**Results for point defects in crystals that contain sulfur: maximum gap near the Fermi level, change in volume per atom and distance to the site's neighbours**

The table lists maximum gap near the Fermi level, change in volume per atom and distance to the site's neighbours for 11 point defects in crystals that contain sulfur. We compute all values with PBEsol in VASP.

| crystal | crystal structure | defect | max. gap near the Fermi level (eV) | change in volume (%) | mean distance to neighbours (Å) |
|---|---|---|---|---|---|
| LaCuSO | P4/nmm | Cl-doped, cell of 32 atoms | 1.3 | 4.0 | 3.184 |
| Mg2SeS | R-3m | Br-doped, cell of 32 atoms | 1.8 | 2.4 | 2.811 |
| Zn4CdSe4S | R3m | Sb-doped, cell of 30 atoms | 0.8 | 2.8 | 2.802 |
| Cd2SeS | R3m | Bi-doped, −3% biaxial strain in the (0001) plane, cell of 28 atoms | 1.0 | 2.5 | 2.785 |
| Sc2S3 | Fddd | Pb-doped, cell of 40 atoms | 0.5 | 2.4 | 2.714 |
| CdS | wurtzite | 12.5% Sb | 1.1 | 0.5 | 2.703 |
| ZnS | P6_3mc | 16.7% Cl | 0.8 | 5.1 | 2.626 |
| Mg3Zn3Se4S2 | P-4m2 | 8.33% Fe | 0.8 | −0.1 | 2.373 |
| Zn2SeS | P3m1 | 5.56% Al | 1.2 | 1.5 | 2.346 |
| HfZnCu2S4 | I-4 | Co-doped, cell of 32 atoms | 0.3 | −0.4 | 2.243 |
| Sc2SO2 | P6_3/mmc | 25% Ti | 1.2 | −2.6 | 2.062 |

- The table shows the distance to the site's neighbours mostly following the change in volume per atom: larger change in volume per atom, larger distance to the site's neighbours.
- ZnS with 16.7% Cl and Br-doped Mg2SeS do not fit the tendency. With the larger change in volume per atom (5.1 % against 2.4 %), ZnS with 16.7% Cl still has the smaller distance to the site's neighbours (2.626 Å against 2.811 Å).
- For the change in volume per atom, ZnS with 16.7% Cl leads the table with 5.1 %, and Sc2SO2 with 25% Ti comes last with −2.6 %.